Entropy at 298 K, Debye temperature and Fermi velocity for elemental crystals

For 13 elemental crystals, the table shows entropy at 298 K, Debye temperature and Fermi velocity. These are results of PBEsol calculations run in VASP.

| crystal | structure | entropy at 298 K (J/(K·mol of atoms)) | elastic Debye temperature (K) | mean Fermi velocity (×10⁵ m/s) |
|---|---|---|---|---|
| P | R-3m | 22.66 | 585 | 6.57 |
| Os | hcp | 31.89 | 482 | 7.96 |
| Rh | R-3m | 31.54 | 463 | 4.10 |
| Ir | R-3m | 36.03 | 400 | 5.39 |
| Cu | R-3m | 31.42 | 373 | 10.24 |
| Ti | fcc | 34.74 | 367 | 3.57 |
| Ge | P6_3/mmc | 32.47 | 343 | 12.54 |
| As | R-3m | 36.39 | 305 | 16.03 |
| Pt | P6_3/mmc | 42.06 | 237 | 3.36 |
| Ag | P6_3/mmc | 41.55 | 235 | 13.53 |
| La | P6_3/mmc | 58.18 | 170 | 3.02 |
| Au | hcp | 48.28 | 164 | 12.80 |
| Sr | hcp | 54.57 | 136 | 2.48 |

Of the crystals listed, P has the highest Debye temperature (585 K). The lowest belongs to Sr (136 K). On the whole, the entropy at 298 K is lower where the Debye temperature is higher. One exception: Os has a higher Debye temperature than Cu, 482 K against 373 K, but a higher entropy at 298 K, 31.89 J/(K·mol of atoms) against 31.42 J/(K·mol of atoms).